**The formation energy, mean nearest-neighbour distance and density of crystals that contain vanadium**

This table gives the formation energy, mean nearest-neighbour distance and density of 15 crystals that contain vanadium. The figures were calculated, using PBEsol within VASP 6.6.1. The mean atomic mass in the table is not a calculated result. It follows directly from the chemical formula.

| crystal | formation energy (eV/atom) | mean atomic mass (u) | mean nearest-neighbour distance (Å) | density (g/cm³) |
|---|---|---|---|---|
| V3Ir4W (Imm2) | -0.4325 | 138.19 | 2.507 | 16.60 |
| VWGe (I4mm) | -0.0743 | 102.47 | 2.639 | 11.94 |
| V3Pt (Pm-3n) | -0.4535 | 86.98 | 2.447 | 10.75 |
| Ta3NbV2N3 (P1) | -1.0484 | 86.63 | 2.062 | 11.76 |
| Ta4VN5 (P-6m2) | -1.3339 | 84.48 | 2.178 | 13.68 |
| Hf3V3C4 (P3m1) | -0.5248 | 73.63 | 2.111 | 9.77 |
| VW3Si7Ge (Cm) | -0.4223 | 72.64 | 2.583 | 9.02 |
| TiVGe (I4/mmm) | -0.6293 | 57.15 | 2.561 | 6.48 |
| HfTiVN3 (P-3m1) | -1.6720 | 53.22 | 2.117 | 9.09 |
| HfTiVN3 (P3m1) | -1.6728 | 53.22 | 2.116 | 9.08 |
| HfVO4 (I4_1md) | -2.9815 | 48.90 | 1.933 | 7.39 |
| ZrVCl6 (Fm-3m) | -1.4947 | 44.36 | 2.413 | 2.57 |
| NbVSi4 (C2/m) | -0.5217 | 42.70 | 2.577 | 5.23 |
| V3IrO8 (C2/m) | -2.0750 | 39.42 | 1.902 | 6.64 |
| Li8VO6 (R-3) | -2.0543 | 13.50 | 1.911 | 2.78 |

The formation energy ranges from -2.9815 eV/atom for HfVO4 up to -0.0743 eV/atom for VWGe. The mean nearest-neighbour distance and the formation energy tend to rise together: a larger mean nearest-neighbour distance mostly goes with a higher formation energy. One case running against this is ZrVCl6, whose mean nearest-neighbour distance (2.413 Å) exceeds that of Hf3V3C4 (2.111 Å) while its formation energy (-1.4947 eV/atom) is lower than that of Hf3V3C4 (-0.5248 eV/atom). If we separate out the 3 crystals that contain oxygen, their mean formation energy comes to -2.3703 eV/atom, compared with -0.8567 eV/atom for the rest.